### Calculated mean nearest-neighbour distance and elastic constant C33 of crystals of space group P-4m2 that contain phosphorus

Table 1 gives calculated values of mean nearest-neighbour distance and elastic constant C33 for 10 crystals of space group P-4m2 that contain phosphorus. The calculations used PET-MAD-S 1.6 and were run in UPET.

| crystal | mean nearest-neighbour distance (Å) | C33 (GPa) |
|---|---|---|
| GaInP2 | 2.425 | 108.37 |
| AlInP2 | 2.426 | 102.90 |
| Al4As3P | 2.432 | 107.27 |
| Ga2SbP | 2.468 | 97.49 |
| AlIn5P6 | 2.513 | 94.54 |
| Zn2PbP2 | 2.601 | 99.99 |
| In2SbP | 2.650 | 74.62 |
| RbMgInP2 | 2.771 | 50.90 |
| Hg2PbP2 | 2.816 | 99.46 |
| RbInPbP2 | 2.923 | 36.49 |

In most cases, a larger mean nearest-neighbour distance goes with a lower elastic constant C33. One exception concerns Zn2PbP2 and Ga2SbP. Of the two, Zn2PbP2 has the larger mean nearest-neighbour distance, at 2.601 Å compared with 2.468 Å. Its elastic constant C33 of 99.99 GPa is nevertheless higher than the 97.49 GPa found for Ga2SbP.